For 8 crystals of the NiAs type, the density and mean nearest-neighbour distance were calculated with AM05 using VASP, and the results are given below. Unlike the other columns, the mean atomic mass was obtained from the formula alone.

```
crystal	density (g/cm³)	mean atomic mass (u)	mean nearest-neighbour distance (Å)
AuSn	11.7	158	2.813
NbC	7.8	52	2.232
NiS	5.9	45	2.337
CdS	5.9	72	2.725
ScTe	5.8	86	2.911
SiGe	4.8	50	2.593
SiC	4.0	20	2.025
MgS	2.7	28	2.599
```

A higher mean atomic mass generally went together with a larger mean nearest-neighbour distance. NbC and MgS did not follow this tendency. NbC had the higher mean atomic mass of the two (52 u against 28 u), but its mean nearest-neighbour distance of 2.232 Å was smaller than the 2.599 Å of MgS. ScTe had the largest mean nearest-neighbour distance in the table (2.911 Å), and SiC had the smallest mean nearest-neighbour distance (2.025 Å).